This data set lists the surface energy and mean nearest-neighbour distance of 8 films with (0001) faces that contain oxygen. All values were calculated with MACE-MPA-0+D3(BJ) in MACE 0.3.16.

```
crystal,crystal structure,film,surface energy (J/m²),mean nearest-neighbour distance (Å)
AlGaO3(0001),R-3,4.5 Å,1.5,1.817
Ga2O3(0001),R-3c,4.5 Å,1.5,1.838
LiNbO3(0001),R-3,18.9 Å,0.7,1.943
Mg2Pt3O8(0001),R-3m,9.7 Å,1.0,2.027
Sc2O3(0001),R-3c,9.4 Å,1.7,2.030
Y2O3(0001),R-3c,5.1 Å,1.6,2.117
Gd2O3(0001),P-3m1,5.8 Å,1.1,2.313
La2O3(0001),P-3m1,12.1 Å,1.0,2.421
```

Sorting by surface energy does not bring the values of mean nearest-neighbour distance into any recognisable order. Across the set, surface energy ranges from 0.7 J/m² for LiNbO3(0001) to 1.7 J/m² for Sc2O3(0001).